## Debye temperature, longitudinal speed of sound, elastic constant C11 and volume per atom in crystals that contain indium

Listed here are 11 crystals that contain indium with their Debye temperature, longitudinal speed of sound, elastic constant C11 and volume per atom, as calculated with PET-MAD-S 1.6 in UPET.

```
crystal     structure  elastic Debye temperature (K)  longitudinal speed of sound (km/s)  C11 (GPa)  volume per atom (Å³)
Sc2InN3         P-3m1                         683.07                               7.915     394.60                 11.69
NbInSi2O8       I-4m2                         661.81                               8.328     392.11                 10.63
ScInO3       P6_3/mmc                         487.55                               6.818     270.11                 12.78
ScAl2InN4         I-4                         605.87                               7.890     241.52                 12.54
Sc3InC          Pm-3m                         517.58                               6.666     212.14                 18.71
In3P2N           P3m1                         302.04                               4.871     129.95                 22.07
AlInP2           P3m1                         368.06                               5.738     124.36                 23.04
In6AsP5          P3m1                         272.35                               4.570     107.97                 26.15
AlIn2Sb3        I-4m2                         215.36                               3.808      80.54                 33.04
AlInBi2           R3m                         181.52                               3.230      73.54                 35.20
NaIn3      Cu3Au type                         174.30                               2.896      48.15                 25.12
```

I see a general tendency for the longitudinal speed of sound to be lower in crystals whose volume per atom is larger. The longitudinal speed of sound of AlIn2Sb3 is higher than that of NaIn3 (3.808 km/s against 2.896 km/s), even though AlIn2Sb3 has the larger volume per atom (33.04 Å³ against 25.12 Å³). No crystal here exceeds the volume per atom of AlInBi2, which is 35.20 Å³, and none falls below that of NbInSi2O8, which is 10.63 Å³. Averaged over the 4 crystals that contain scandium, the volume per atom comes to 13.93 Å³, against 25.04 Å³ for the rest.